# Values of volume per atom and maximum atomic spin moment for crystals of space group P3m1

The table below lists the volume per atom and maximum atomic spin moment of 15 crystals of space group P3m1, calculated with PBEsol in VASP.

```
crystal         volume per atom (Å³)  max. spin moment of an atom (μB)
NiAgIr2                         13.9                             0.691
In2Co3Cu3Ag3Pd                  15.7                             1.579
MnPdBiSb                        21.0                             3.363
Co5Pt3SiGe3                     12.7                             0.654
Cr5FeTe3Se3                     18.4                             3.214
Co3Cu4Pt                        11.7                             1.640
Al2CoPt                         13.9                             1.850
Mn3Ni2PtSb3                     17.4                             3.697
Al3CoIr4                        13.5                             0.990
VMnPbAs                         16.9                             2.733
Ni3Cu3Ag2Pd4                    13.2                             0.738
In2CoNi                         16.7                             1.556
Zr2TiMoN4                       10.9                             0.175
Mn2CdHgS4                       23.1                             4.316
Co3SnO4                         12.5                             2.273
```

Crystals with a larger maximum atomic spin moment generally have a larger volume per atom as well. Compared with NiAgIr2, Co3Cu4Pt has a larger maximum atomic spin moment (1.640 μB versus 0.691 μB) but a smaller volume per atom (11.7 Å³ versus 13.9 Å³), contrary to the general pattern. Averaged over the 4 crystals that contain manganese, the volume per atom is 19.6 Å³. The remaining crystals give a mean of 13.9 Å³. At 23.1 Å³, Mn2CdHgS4 has the largest volume per atom in the table, and Zr2TiMoN4, at 10.9 Å³, has the smallest.